The electron affinity, ionisation energy and minimum direct gap in this table belong to 8 films with (110) faces and result from calculations with BLYP in SIESTA 5.4.2. You start from structures that were already relaxed with PBE.

| crystal | crystal structure | film | electron affinity (eV) | ionisation energy (eV) | minimum direct gap (eV) |
|---|---|---|---|---|---|
| SiO2(110) | C222_1 | 13.2 Å | 4.758 | 6.26 | 1.5 |
| In2PN(110) | – | 8 Å, N at the surface | 4.289 | 4.50 | 0.2 |
| Pb6SeS5(110) | P2/m | 7.4 Å | 3.732 | 4.68 | 1.0 |
| InP(110) | – | 8 Å, P at the surface | 3.624 | 4.87 | 1.3 |
| In2AsP(110) | – | 8 Å, As at the surface | 3.531 | 4.62 | 1.1 |
| In2SbP(110) | – | 8 Å, Sb at the surface | 3.203 | 3.87 | 0.7 |
| Lu2Si2O7(110) | C2/m | 5.3 Å | 2.503 | 5.97 | 3.5 |
| Cs3K2Cl5(110) | P4/mmm | 8.6 Å | 0.307 | 4.82 | 4.5 |

Of all entries, SiO2(110) shows the highest ionisation energy (6.26 eV) and In2SbP(110) the lowest (3.87 eV). As the minimum direct gap rises, the ionisation energy tends to rise too. Cs3K2Cl5(110) and SiO2(110) go against the tendency. The minimum direct gap of Cs3K2Cl5(110) is larger (4.5 eV, compared with 1.5 eV), and still its ionisation energy is lower: 4.82 eV compared with 6.26 eV. The mean ionisation energy is 4.46 eV for the 4 crystals that contain indium and 5.43 eV for the rest.